Logged here are 10 crystals of space group Pm-3m that contain silicon with their density and mean nearest-neighbour distance, computed at the PBEsol level using VASP 6.6.1. No calculation was needed for the mean atomic mass, which is fixed by the formula.

| crystal | density (g/cm³) | mean nearest-neighbour distance (Å) | mean atomic mass (u) |
|---|---|---|---|
| SiBi7 | 9.8 | 3.16 | 186 |
| SiPb3O | 9.4 | 2.65 | 133 |
| MnNi2Si | 7.4 | 2.38 | 50 |
| Cd3SiO | 6.8 | 2.45 | 76 |
| Y3TlSi | 5.6 | 2.87 | 100 |
| Mg8SiPb3 | 4.7 | 2.84 | 70 |
| Mg8SiSn3 | 3.3 | 2.83 | 48 |
| Si | 2.9 | 2.51 | 28 |
| Mg8SiGe3 | 2.9 | 2.75 | 37 |
| Mg8Si3Ge | 2.3 | 2.74 | 29 |

On the whole, crystals with a higher mean atomic mass also have a higher density. The tendency is not without exceptions. Compare Y3TlSi and MnNi2Si. Although Y3TlSi has the higher mean atomic mass (100 u, with 50 u for MnNi2Si), its density is lower, at 5.6 g/cm³ against 7.4 g/cm³. The lower density of Y3TlSi comes entirely from the room its atoms take up (29.87 Å³ per atom, against 11.27 Å³ for MnNi2Si), which outweighs their greater mass. Averaged over the 4 crystals that contain magnesium, the density is 3.3 g/cm³. For the remainder the average is 7.0 g/cm³. With just one element replaced by the next in its group, the density goes up step by step: Mg8SiGe3 2.9 g/cm³, Mg8SiSn3 3.3 g/cm³, Mg8SiPb3 4.7 g/cm³. For density, the extremes are SiBi7 at 9.8 g/cm³ and Mg8Si3Ge at 2.3 g/cm³, the former being the highest and the latter the lowest in the set.